**Aluminium vacancies: maximum shift of a host atom and outward shift of the neighbours**

The table contains 12 aluminium vacancies together with their maximum shift of a host atom and outward shift of the neighbours, which were calculated with PET-OMat-S in UPET.

```
crystal	crystal structure	defect	max. shift of a host atom (Å)	mean outward shift of neighbours (Å)
ScAlN2	P-6m2	Al vacancy, cell of 47 atoms	0.444	0.344
Al4Ga3InN8	Pm	Al vacancy (site 1 of 4), cell of 31 atoms	0.309	0.248
AlAuO2	R-3m	Al vacancy, cell of 27 atoms	0.210	0.210
Zn2Al3GaO8	R-3m	Al vacancy, cell of 27 atoms	0.234	0.198
La2AlFeO6	R-3	Al vacancy, cell of 39 atoms	0.237	0.159
Al6AsP5	Pm	Al vacancy (site 2 of 6), cell of 23 atoms	0.117	0.013
Zr4Al2CN	P-3m1	Al vacancy, cell of 31 atoms	0.059	-0.009
Al6CuPt2	P-3m1	Al vacancy (next to 6 Al and 4 Pt), cell of 35 atoms	0.046	-0.010
MgAl3	Cmmm	Al vacancy (next to 8 Al and 4 Mg), cell of 31 atoms	0.081	-0.015
Al2AsP	P3m1	Al vacancy (next to 1 As and 3 P), cell of 35 atoms	0.259	-0.059
Al5SbAs3P	R3m	Al vacancy (next to 4 As), cell of 39 atoms	0.238	-0.138
AlFe	CsCl type	Al vacancy, cell of 31 atoms	0.251	-0.251
```

The outward shift of the neighbours ranged from −0.251 Å for the Al vacancy in AlFe to 0.344 Å for the Al vacancy in ScAlN2. Sorting the crystals by outward shift of the neighbours did not bring them into any recognisable order of maximum shift of a host atom.